### Calculated maximum atomic spin moment, surface energy and density of states near the Fermi level for films that contain gold

Calculated values of maximum atomic spin moment, surface energy and density of states near the Fermi level for 15 films that contain gold follow. All runs used PBEsol in VASP 6.6.1.

```
crystal            crystal structure    film  max. spin moment of an atom (μB)  surface energy (J/m²)  DOS within 0.2 eV of the Fermi level (states/eV per atom)
MnAlAu2(110)                 Heusler   8.9 Å                               4.0                    1.2                                                        0.5
Mn2NiAuSb2(11-20)                R3m   8.6 Å                               4.0                    1.1                                                        0.4
NdAu2Si2(100)                 I4/mmm   4.3 Å                               3.2                    1.2                                                        1.3
Co3Au(111)                Cu3Au type   6.3 Å                               1.8                    1.8                                                        0.9
MnZn2Au(110)                  P4/mmm   5.9 Å                               3.5                    1.4                                                        0.6
TiAu2(100)                    I4/mmm   5.1 Å                               0.8                    2.0                                                        1.0
Mn2Au5(100)                     C2/m   4.5 Å                               4.1                    1.5                                                        0.5
TiAu(110)                       Pmma   3.6 Å                               1.1                    1.8                                                        1.1
TiAg2Au(110)                  P4/mmm   9.5 Å                               1.0                    1.1                                                        0.7
InCoAuBi(010)                 Pmn2_1  14.2 Å                               0.8                    1.0                                                        0.8
BaMnAu2(110)                  P4/mmm   9.7 Å                               4.1                    0.5                                                        0.7
MnAu4(110)                      I4/m   4.5 Å                               4.0                    1.3                                                        0.3
NiAu(001)                       C2/m   8.6 Å                               0.5                    1.6                                                        1.3
Mn3AuPd2(010)                   Cmmm  12.0 Å                               4.1                    1.7                                                        0.7
VAu4(110)                       I4/m   9.0 Å                               2.0                    1.4                                                        0.9
```

Where the density of states near the Fermi level is higher, the maximum atomic spin moment is mostly smaller. Compare NdAu2Si2(100) and InCoAuBi(010): the density of states near the Fermi level is 1.3 states/eV per atom against 0.8 states/eV per atom, the maximum atomic spin moment 3.2 μB against 0.8 μB, so NdAu2Si2(100) combines a higher density of states near the Fermi level with a maximum atomic spin moment that is larger. The maximum atomic spin moment averages 4.0 μB over the 7 crystals that contain manganese and 1.4 μB over all others.